Calculated bulk modulus, density and Fermi velocity of crystals of space group P4/mmm

LDA calculations performed in SIESTA provide the bulk modulus, density and Fermi velocity of the 9 crystals of space group P4/mmm collected here.

| crystal | bulk modulus (GPa) | density (g/cm³) | mean Fermi velocity (×10⁵ m/s) |
|---|---|---|---|
| TaNbGe2 | 166.0 | 10.03 | 5.088 |
| CdHgS2 | 92.5 | 7.98 | 5.169 |
| CaCuSe2 | 60.4 | 5.03 | 5.872 |
| YAlAs2 | 81.5 | 5.14 | 6.038 |
| HgCdTe2 | 66.7 | 8.85 | 6.638 |
| AlInAs2 | 80.8 | 5.92 | 6.729 |
| Zr2PC | 188.1 | 6.16 | 7.086 |
| TaNbC2 | 350.6 | 11.42 | 8.777 |
| ZnPd | 190.6 | 10.83 | 11.133 |

Density and bulk modulus are positively correlated in this set: crystals whose density is higher mostly have a higher bulk modulus. One exception concerns HgCdTe2 and YAlAs2. The density is higher for HgCdTe2 (8.85 g/cm³) than for YAlAs2 (5.14 g/cm³), whereas the bulk modulus is lower for HgCdTe2 (66.7 GPa) than for YAlAs2 (81.5 GPa). With 11.42 g/cm³, TaNbC2 has the highest density of all entries, whereas the density of CaCuSe2, 5.03 g/cm³, is the lowest.